For 10 crystals of two elements, the table gives the volume per atom and maximum zone-centre phonon frequency without LO shift as calculated with Vashishta in LAMMPS.

```
crystal            volume per atom (Å³)  max. phonon at Γ, no LO shift (cm⁻¹)
InP (zinc blende)                  25.3                                   320
InP (wurtzite)                     25.8                                   358
SiO2 (Fd-3m)                       17.3                                   559
SiO2 (P6_3/mmc)                    17.1                                   570
SiO2 (P6_422)                      13.3                                   592
SiO2 (P6_222)                      13.3                                   592
SiC (zinc blende)                  10.3                                   892
SiC (wurtzite)                     10.2                                  1009
SiC (P3m1)                         10.3                                  1029
SiC (P6_3mc)                       10.3                                  1047
```

In most cases, a crystal with a higher maximum zone-centre phonon frequency without LO shift has a smaller volume per atom. Compare SiC (P6_3mc) with SiC (wurtzite). The maximum zone-centre phonon frequency without LO shift of SiC (P6_3mc) is higher (1047 cm⁻¹ against 1009 cm⁻¹), while its volume per atom is larger (10.3 Å³ against 10.2 Å³). SiC (P6_3mc) has the highest maximum zone-centre phonon frequency without LO shift in the table, 1047 cm⁻¹, and InP (zinc blende) the lowest, 320 cm⁻¹.